# Calculated band gap and formation energy of crystals of space group P-3m1 that contain oxygen

We report the band gap and formation energy of 10 crystals of space group P-3m1 that contain oxygen, calculated at the PBE level with VASP 6.6.1. Band gaps calculated with PBE are generally smaller than the measured values. Whether all of these crystals can actually be prepared is not addressed by calculations of this type, and several exist only in theory.

```
crystal	band gap (eV)	formation energy (eV/atom)
Ca9GeSn2O3	0.000	-1.608
Al3Ga4InO12	2.196	-2.105
CdCu2SnO4	0.000	-0.793
AlGa3Cu4O8	0.932	-1.503
RbAg3O2	1.284	-0.416
NaLiNi4O6	0.000	-1.014
Hf2TiO6	1.821	-3.230
ZrSn2Pb3O9	2.563	-1.742
Sr3Nb2ZnO9	2.863	-2.749
ZnCu2SnO4	0.000	-0.839
```

The 3 crystals that contain copper have a mean band gap of 0.311 eV, compared with 1.532 eV for the remainder. On the whole, the data show an inverse tendency, with a lower formation energy mostly found alongside a larger band gap. Comparing RbAg3O2 with Ca9GeSn2O3 illustrates a departure from the trend. With a band gap of 1.284 eV against 0.000 eV, RbAg3O2 might be expected to follow the pattern, yet its formation energy of −0.416 eV/atom is higher than the −1.608 eV/atom found for Ca9GeSn2O3.